## Computed density and volume per atom of crystals of space group P4_2/mnm

This table gives calculated values of the density and volume per atom for 12 crystals of space group P4_2/mnm. The calculations used PET-MAD-S 1.6+D3(BJ) and were carried out in UPET 0.3.1. Of the quantities listed, the mean atomic mass alone is taken from the formula and not from the calculations.

```json
[
  {"crystal": "BeO", "mean atomic mass (u)": 12.51, "density (g/cm³)": 2.96, "volume per atom (Å³)": 7.01},
  {"crystal": "LiO", "mean atomic mass (u)": 11.47, "density (g/cm³)": 2.03, "volume per atom (Å³)": 9.36},
  {"crystal": "TiO2", "mean atomic mass (u)": 26.62, "density (g/cm³)": 4.29, "volume per atom (Å³)": 10.31},
  {"crystal": "Li2TiF6", "mean atomic mass (u)": 19.53, "density (g/cm³)": 3.14, "volume per atom (Å³)": 10.34},
  {"crystal": "ZnO", "mean atomic mass (u)": 40.69, "density (g/cm³)": 5.55, "volume per atom (Å³)": 12.18},
  {"crystal": "MgO", "mean atomic mass (u)": 20.15, "density (g/cm³)": 2.74, "volume per atom (Å³)": 12.21},
  {"crystal": "Ga3Fe", "mean atomic mass (u)": 66.25, "density (g/cm³)": 7.19, "volume per atom (Å³)": 15.31},
  {"crystal": "N", "mean atomic mass (u)": 14.01, "density (g/cm³)": 1.08, "volume per atom (Å³)": 21.59},
  {"crystal": "MgS", "mean atomic mass (u)": 28.18, "density (g/cm³)": 2.01, "volume per atom (Å³)": 23.31},
  {"crystal": "MgSe", "mean atomic mass (u)": 51.64, "density (g/cm³)": 3.17, "volume per atom (Å³)": 27.03},
  {"crystal": "Ba3Si4", "mean atomic mass (u)": 74.90, "density (g/cm³)": 4.12, "volume per atom (Å³)": 30.15},
  {"crystal": "MgTe", "mean atomic mass (u)": 75.95, "density (g/cm³)": 3.65, "volume per atom (Å³)": 34.59}
]
```

Crystals with a higher mean atomic mass generally have a larger volume per atom as well, although the relation is not strict. A counterexample is provided by TiO2 and N. With a mean atomic mass of 26.62 u, TiO2 exceeds the 14.01 u of N in this respect, yet its volume per atom is smaller: 10.31 Å³, as opposed to 21.59 Å³ for N. A further exception is found for Ga3Fe and MgS: Ga3Fe has the higher mean atomic mass of the two (66.25 u against 28.18 u), yet its volume per atom of 15.31 Å³ is smaller than that of MgS (23.31 Å³). The 5 crystals that contain oxygen have a mean volume per atom of 10.21 Å³, while the remaining crystals have a mean of 23.19 Å³. The volume per atom ranges from 7.01 Å³ for BeO to 34.59 Å³ for MgTe.